Formation energy, net spin moment per atom, mean nearest-neighbour distance and density of crystals of space group I4/mmm that contain nickel

The table below gives the calculated formation energy, net spin moment per atom, mean nearest-neighbour distance and density of 11 crystals of space group I4/mmm that contain nickel, obtained with r2SCAN in VASP.

| crystal | formation energy (eV/atom) | net moment per atom (μB) | mean nearest-neighbour distance (Å) | density (g/cm³) |
|---|---|---|---|---|
| Ga2NiO4 | -1.0338 | 0.2 | 1.814 | 5.976 |
| Y2NiO4 | -2.9263 | 0.3 | 2.032 | 5.964 |
| Ba2NiF6 | -3.5720 | 0.2 | 2.251 | 5.576 |
| Ba2NiCu2Se2O2 | -1.4890 | 0.1 | 2.370 | 6.530 |
| CoNi3 | 0.0023 | 1.0 | 2.451 | 9.212 |
| Fe5Ni4 | -0.0275 | 1.9 | 2.470 | 8.389 |
| FeNi3 | -0.1166 | 1.3 | 2.472 | 8.878 |
| Fe4Ni4Ir | -0.0524 | 1.7 | 2.485 | 10.232 |
| Fe2Ni | -0.0501 | 2.1 | 2.495 | 8.261 |
| Al2Ni5Pd | -0.4297 | 0.2 | 2.532 | 8.101 |
| Al2Ni5Pt | -0.5016 | 0.2 | 2.534 | 9.613 |

- Of these crystals, Fe2Ni has the largest net spin moment per atom, at 2.1 μB, whilst Ba2NiCu2Se2O2 has the smallest net spin moment per atom, at 0.1 μB.
- On the whole, the formation energy is higher where the net spin moment per atom is larger.
- Not every pair fits. Y2NiO4 has a net spin moment per atom of 0.3 μB and Al2Ni5Pd one of 0.2 μB, yet the formation energy of Y2NiO4 (-2.9263 eV/atom) is lower than that of Al2Ni5Pd (-0.4297 eV/atom).
- The tendency also fails for Ba2NiF6 and Ba2NiCu2Se2O2, where Ba2NiF6 has the larger net spin moment per atom, at 0.2 μB against 0.1 μB, while its formation energy of -3.5720 eV/atom is lower than the -1.4890 eV/atom of Ba2NiCu2Se2O2.
- The mean net spin moment per atom is 1.8 μB for the 4 crystals that contain iron and 0.3 μB for the others.